# Table of density of states near the Fermi level and maximum atomic spin moment for crystals of two elements

The density of states near the Fermi level and maximum atomic spin moment given here for 9 crystals of two elements are results of r2SCAN calculations carried out with GPAW. The crystal structures were relaxed with PBEsol before these calculations.

\begin{tabular}{lrrr}
\hline
crystal & structure & DOS within 0.2 eV of the Fermi level (states/eV per atom) & max. spin moment of an atom (μB) \\
\hline
Fe3Pt & Cu3Au type & 0.94 & 2.98 \\
GaFe3 & P6\_3/mmc & 0.50 & 2.51 \\
TaFe2 & cubic Laves & 1.02 & 2.16 \\
Co2Pt & CdI2 type & 0.70 & 2.02 \\
Co3Ag & P-6m2 & 0.79 & 1.93 \\
Co2Cu & CdI2 type & 0.52 & 1.87 \\
CoGe & CsCl type & 0.23 & 0.98 \\
Ni2Pt & I4/mmm & 1.17 & 0.88 \\
AlFe & CsCl type & 1.02 & 0.84 \\
\hline
\end{tabular}

The maximum atomic spin moment ranges from 0.84 μB for AlFe to 2.98 μB for Fe3Pt. No systematic connection between the maximum atomic spin moment and the density of states near the Fermi level can be made out from the values listed.